We calculated the outward shift of the neighbours, defect formation energy and maximum shift of a host atom of 10 point defects in crystals that contain titanium with PBEsol in VASP, and the table summarizes the results.

```
crystal	crystal structure	defect	mean outward shift of neighbours (Å)	defect formation energy (eV)	max. shift of a host atom (Å)
SrCaTi2O6	I-42m	Ti-on-Sr antisite, cell of 40 atoms	-0.09	3.75	0.441
TiWSi4	F222	Si vacancy (next to 9 Si, 3 Ti and 2 W), cell of 35 atoms	-0.04	1.71	0.169
HfTi3O8	Pm	O vacancy (site 5 of 8), cell of 23 atoms	-0.04	5.96	0.335
Ti2AlCu	P4/mmm	Cu-on-Ti antisite (next to 8 Al and 4 Ti), cell of 32 atoms	-0.03	0.73	0.093
TiTaAl6	Cmmm	Al vacancy (site 1 of 3), cell of 31 atoms	-0.02	2.37	0.050
TiNbAl2Ru4	P4/mmm	Al vacancy (site 1 of 2), cell of 31 atoms	-0.01	5.23	0.046
Ti3Sn	P6_3/mmc	Sn-on-Ti antisite, cell of 24 atoms	0.02	-0.04	0.133
Sr2TiNbO6	P4/mmm	Sr vacancy, cell of 29 atoms	0.08	3.53	0.106
Ti2SnPb3O9	Pm	O vacancy (site 5 of 9), cell of 29 atoms	0.12	4.95	0.220
TiZn2O4	P4_322	Ti vacancy, cell of 27 atoms	0.26	13.52	0.394
```

The outward shift of the neighbours is largest for the Ti vacancy in TiZn2O4 (0.26 Å) and smallest for the Ti-on-Sr antisite in SrCaTi2O6 (−0.09 Å). In this table there is no clear relation between the defect formation energy and the outward shift of the neighbours. The defects are neutral, and their energies are for atoms exchanged with the pure elements.